For 7 crystals that contain oxygen, the density, minimum optical phonon frequency and maximum zone-centre phonon frequency without LO shift shown below come from calculations with PBE, run in CP2K 2026.2.

```
crystal  structure  density (g/cm³)  min. optical phonon at Γ (cm⁻¹)  max. phonon at Γ, no LO shift (cm⁻¹)
LuYO3         P3m1              7.7                              117                                503.26
BaPbSO         R3m              6.4                               41                                285.13
GeTeO4        Cmmm              5.8                               89                                650.95
SiO2      P4_2/mnm              4.2                              214                                904.92
NiO       P4_2/mmc              6.2                              227                                646.22
AlInO3        R-3c              6.1                             -136                                679.57
ZrNb3O8       Cmmm              5.6                              -67                                589.21
```

As a rule, the density falls as the maximum zone-centre phonon frequency without LO shift rises in this table. Not every pair fits. With a maximum zone-centre phonon frequency without LO shift of 679.57 cm⁻¹, AlInO3 is ahead of ZrNb3O8 at 589.21 cm⁻¹, but its density of 6.1 g/cm³ is higher than the 5.6 g/cm³ of ZrNb3O8. LuYO3 tops the list for density with 7.7 g/cm³, while SiO2 comes last with 4.2 g/cm³. Among the phonon frequencies listed, negative values mark imaginary frequencies, and those indicate that the structure is not stable in its present form.